# Calculated volume per atom, maximum zone-centre phonon frequency without LO shift, formation energy and minimum optical phonon frequency for crystals of space group Cmmm

The following table contains calculated values: the volume per atom, maximum zone-centre phonon frequency without LO shift, formation energy and minimum optical phonon frequency of 17 crystals of space group Cmmm, obtained with MACE-MPA-0 in MACE.

```
crystal,volume per atom (Å³),"max. phonon at Γ, no LO shift (cm⁻¹)",formation energy (eV/atom),min. optical phonon at Γ (cm⁻¹)
BaSrO4,16.23,915.08,-2.022,-35
La2ScTaO7,14.50,716.04,-3.352,-236
Ba2SrTi2SnO9,13.29,738.03,-2.931,-235
CaMgHfGe2,20.89,237.68,-0.471,61
Ti2SnO,16.23,456.24,-1.184,23
VWSe4,21.70,230.07,-0.330,22
Ba4SrZr5O15,15.29,752.52,-3.374,-71
NbV,15.94,192.21,0.061,166
Ba3ZrHf2O9,15.05,740.85,-3.478,77
Ge3Sn,22.10,157.83,0.194,30
Ba2CaHf3O9,14.50,791.20,-3.484,-130
Ta2Se5,28.15,208.65,-0.426,-28
Zr2SnPb3O9,14.64,757.66,-2.203,-130
Co2Ni5Pt,11.65,251.68,-0.013,115
HfTiC,14.64,524.46,-0.655,55
TaAsSe4,25.14,207.25,-0.286,-74
MnCo2Ni5,11.18,271.93,-0.009,115
```

A tendency can be seen in the table: a higher formation energy mostly comes with a lower maximum zone-centre phonon frequency without LO shift. Compare BaSrO4 with Ba3ZrHf2O9. The formation energy is higher for BaSrO4 (-2.022 eV/atom, against -3.478 eV/atom), while the maximum zone-centre phonon frequency without LO shift of BaSrO4 is higher (915.08 cm⁻¹, against 740.85 cm⁻¹). Comparing MnCo2Ni5 with Ta2Se5 yields one more exception: the formation energy is higher for MnCo2Ni5 (-0.009 eV/atom) than for Ta2Se5 (-0.426 eV/atom), but the maximum zone-centre phonon frequency without LO shift of MnCo2Ni5 (271.93 cm⁻¹) is higher than that of Ta2Se5 (208.65 cm⁻¹). The maximum zone-centre phonon frequency without LO shift ranges from 157.83 cm⁻¹ for Ge3Sn to 915.08 cm⁻¹ for BaSrO4. Separating the 8 crystals that contain oxygen from the others gives mean maximum zone-centre phonon frequencies without LO shift of 733.45 cm⁻¹ and 253.53 cm⁻¹, respectively.

Where the table gives a negative phonon frequency, the frequency is in fact imaginary, and the structure as given is therefore not stable.